## Band gaps computed for crystals that contain oxygen

What follows is a table of band gaps for 10 crystals that contain oxygen, computed with SCAN in VASP. Before these calculations, the structures were relaxed with PBEsol, which is a different method from the one used for the values here. I should add that the mean atomic mass was not calculated in the runs. You get it from the formula alone.

| crystal | structure | band gap (eV) | mean atomic mass (u) |
|---|---|---|---|
| HfWSn2O8 | Pmmm | 0.000 | 60.6 |
| MgCoO2 | P4/mmm | 0.000 | 28.8 |
| La2PdO4 | I4/mmm | 0.000 | 64.0 |
| HfVO4 | R-3m | 0.000 | 48.9 |
| TaVO5 | I4mm | 0.416 | 44.6 |
| TaNbO5 | I4mm | 1.691 | 50.6 |
| CaSn2PbO6 | P4/mmm | 2.282 | 58.1 |
| La2O3 | P-3m1 | 4.230 | 65.2 |
| Ba2ZrGeO6 | Fm-3m | 4.461 | 53.5 |
| ZrHfO4 | Pban | 4.780 | 55.6 |

With a mean atomic mass of 64.0 u, La2PdO4 is very close to La2O3 at 65.2 u. Even so, the band gap of La2PdO4 is 0.000 eV, clearly apart from the 4.230 eV of La2O3. I could not find any clear connection between the mean atomic mass and the band gap in these crystals.